This table collects calculated Fermi velocity and density of states near the Fermi level for 9 crystals of the CsCl type, obtained with PBE in PySCF.

```
crystal	mean Fermi velocity (×10⁵ m/s)	DOS within 0.2 eV of the Fermi level (states/eV per atom)
GaBi	12.12	0.55
PbBi	11.18	0.62
NbW	7.79	0.62
TaW	6.78	0.73
PbTe	6.43	0.59
FeCo	4.45	0.60
TiW	4.44	1.67
FeRh	2.96	1.00
VRu	2.91	1.63
```

Among these crystals, the density of states near the Fermi level is highest for TiW (1.67 states/eV per atom) and lowest for GaBi (0.55 states/eV per atom). Crystals with a higher density of states near the Fermi level mostly have a lower Fermi velocity. The tendency does not hold for PbBi and PbTe. Although the density of states near the Fermi level of PbBi is higher (0.62 states/eV per atom against 0.59 states/eV per atom), its Fermi velocity is higher (11.18 ×10⁵ m/s against 6.43 ×10⁵ m/s).